### Calculated transverse speed of sound and band gap of crystals that contain magnesium

This exercise uses 7 crystals that contain magnesium. Their transverse speed of sound and band gap come from calculations with rev-vdW-DF2 in VASP 6.6.1.

| crystal | structure | transverse speed of sound (km/s) | band gap (eV) |
|---|---|---|---|
| MgS | rock salt | 4.568 | 2.78 |
| Sr2MgS3 | P-3m1 | 3.109 | 2.41 |
| MgPb2S3 | P-3m1 | 2.262 | 0.42 |
| Mg2CdSnO4 | Pm | 2.637 | 0.56 |
| MgSe2 | Pa-3 | 2.637 | 1.61 |
| MgO | rock salt | 6.006 | 4.76 |
| MgGa3 | Cu3Au type | 1.486 | 0.00 |

The transverse speed of sound ranges from 1.486 km/s for MgGa3 to 6.006 km/s for MgO. There is a trend. A larger band gap tends to go with a higher transverse speed of sound.